Values of densities of states near the Fermi level for 6 crystals of space group Cmcm follow. They were calculated with LDA in PySCF. Before these calculations, each structure was relaxed with PBEsol. Mean atomic masses follow from the formulas, not from the calculations.

| crystal | mean atomic mass (u) | DOS within 0.2 eV of the Fermi level (states/eV per atom) |
|---|---|---|
| HfSi2 | 78.22 | 0.22 |
| AlSb | 74.37 | 0.34 |
| BaSi | 82.71 | 0.35 |
| BaGe | 104.98 | 0.35 |
| BaSn | 128.02 | 0.39 |
| BaPb | 172.26 | 0.40 |

The density of states near the Fermi level is highest for BaPb (0.40 states/eV per atom) and lowest for HfSi2 (0.22 states/eV per atom). On the whole, the density of states near the Fermi level is higher where the mean atomic mass is higher. Compared with AlSb, HfSi2 has the higher mean atomic mass (78.22 u against 74.37 u), yet its density of states near the Fermi level of 0.22 states/eV per atom is lower than the 0.34 states/eV per atom of AlSb.